**Minimum direct gaps in crystals that contain lanthanum from calculations**

This table lists the minimum direct gaps of 6 crystals that contain lanthanum. The values were calculated with HSEsol in VASP 6.6.1. The atomic positions and cells were relaxed with r2SCAN beforehand. The mean atomic mass column was not calculated. It comes from the formula of each crystal.

```json
[
  {"crystal": "La2Ti2O7 (Fd-3m)", "mean atomic mass (u)": 44.14, "minimum direct gap (eV)": 4.373},
  {"crystal": "LaCuTeS (P2_1/c)", "mean atomic mass (u)": 90.53, "minimum direct gap (eV)": 1.026},
  {"crystal": "LaNbSe4 (C2/c)", "mean atomic mass (u)": 91.28, "minimum direct gap (eV)": 0.705},
  {"crystal": "LaNbO4 (C2/c)", "mean atomic mass (u)": 49.30, "minimum direct gap (eV)": 5.288},
  {"crystal": "LaTaO4 (Cmmm)", "mean atomic mass (u)": 63.98, "minimum direct gap (eV)": 4.183},
  {"crystal": "LaCl3 (Fm-3m)", "mean atomic mass (u)": 61.31, "minimum direct gap (eV)": 4.122}
]
```

The largest minimum direct gap in the table belongs to LaNbO4 (5.288 eV). The smallest minimum direct gap belongs to LaNbSe4 (0.705 eV). Most crystals with a larger minimum direct gap show a lower mean atomic mass. This does not have to hold for every pair. The trend does not hold for LaNbO4 and La2Ti2O7. LaNbO4 has a minimum direct gap of 5.288 eV, while La2Ti2O7 has 4.373 eV. However, LaNbO4 has a mean atomic mass of 49.30 u, which is higher than the 44.14 u of La2Ti2O7.